The maximum atomic spin moment, work function and surface energy of films with (0001) faces

The table below gives the maximum atomic spin moment, work function and surface energy of 7 films with (0001) faces, calculated with PBEsol in Quantum ESPRESSO 7.5.

```
crystal      crystal structure   film  max. spin moment of an atom (μB)  work function (eV)  surface energy (J/m²)
Ni(0001)                   hcp  4.0 Å                              0.74               5.176                   2.22
Co2Ru(0001)          CdI2 type  6.1 Å                              1.44               5.112                   2.77
Co3Si(0001)           P6_3/mmc  7.9 Å                              1.38               5.015                   2.21
Fe3Sn(0001)           P6_3/mmc  6.4 Å                              2.36               4.688                   1.68
VGaSb(0001)             P3_112  4.6 Å                              0.00               4.263                   0.91
CrSn2(0001)             P6_422  9.9 Å                              3.37               4.172                   0.58
VAlO3(0001)                R-3  9.1 Å                              1.30               3.453                   1.71
```

At 2.77 J/m², the surface energy of Co2Ru(0001) is the highest in the table. The surface energy of CrSn2(0001), at 0.58 J/m², is the lowest. The surface energies and work functions broadly rise together: crystals with a higher surface energy mostly show a larger work function. Compare VAlO3(0001) with VGaSb(0001): the surface energy is 1.71 J/m² for VAlO3(0001) and 0.91 J/m² for VGaSb(0001), so higher for VAlO3(0001), whereas the work function of VAlO3(0001), 3.453 eV, is smaller than that of VGaSb(0001), 4.263 eV. A nearly identical surface energy need not mean a similar work function, as Fe3Sn(0001) (1.68 J/m², 4.688 eV) and VAlO3(0001) (1.71 J/m², 3.453 eV) show.